**Table of density of states near the Fermi level, formation energy and Fermi velocity for crystals of three elements**

Calculated data: density of states near the Fermi level, formation energy and Fermi velocity of 8 crystals of three elements. Method: r2SCAN. Program: the unnamed code. The column for mean atomic mass is not computed. It is taken from the chemical formula.

<table>
<tr><th>crystal</th><th>DOS within 0.2 eV of the Fermi level (states/eV per atom)</th><th>formation energy (eV/atom)</th><th>mean atomic mass (u)</th><th>mean Fermi velocity (×10⁵ m/s)</th></tr>
<tr><td>MgNi2Sn (Heusler)</td><td>0.481</td><td>-0.2314</td><td>65</td><td>6.70</td></tr>
<tr><td>Mo2SiGe (Cmmm)</td><td>0.772</td><td>0.1306</td><td>73</td><td>5.62</td></tr>
<tr><td>TaWC2 (P-3m1)</td><td>0.440</td><td>-0.1298</td><td>97</td><td>4.75</td></tr>
<tr><td>SiSn2C (R3m)</td><td>0.165</td><td>0.5580</td><td>69</td><td>3.93</td></tr>
<tr><td>ScZn2Ru (Heusler)</td><td>0.977</td><td>-0.2775</td><td>69</td><td>3.72</td></tr>
<tr><td>TaWC2 (Pmm2)</td><td>0.596</td><td>-0.2444</td><td>97</td><td>3.72</td></tr>
<tr><td>La2SiGe (Amm2)</td><td>0.820</td><td>-0.8519</td><td>95</td><td>3.12</td></tr>
<tr><td>TaCuRu2 (Heusler)</td><td>1.276</td><td>-0.1290</td><td>112</td><td>2.95</td></tr>
</table>

The Fermi velocity mostly runs against the density of states near the Fermi level. A higher density of states near the Fermi level tends to mean a lower Fermi velocity. MgNi2Sn goes against this: its density of states near the Fermi level is higher than that of SiSn2C (0.481 states/eV per atom against 0.165 states/eV per atom), yet its Fermi velocity is higher (6.70 ×10⁵ m/s against 3.93 ×10⁵ m/s). The 3 crystals that contain carbon have a mean density of states near the Fermi level of 0.400 states/eV per atom. The others have a mean density of states near the Fermi level of 0.865 states/eV per atom. TaCuRu2 has the highest density of states near the Fermi level in the table, 1.276 states/eV per atom. SiSn2C has the lowest density of states near the Fermi level, 0.165 states/eV per atom.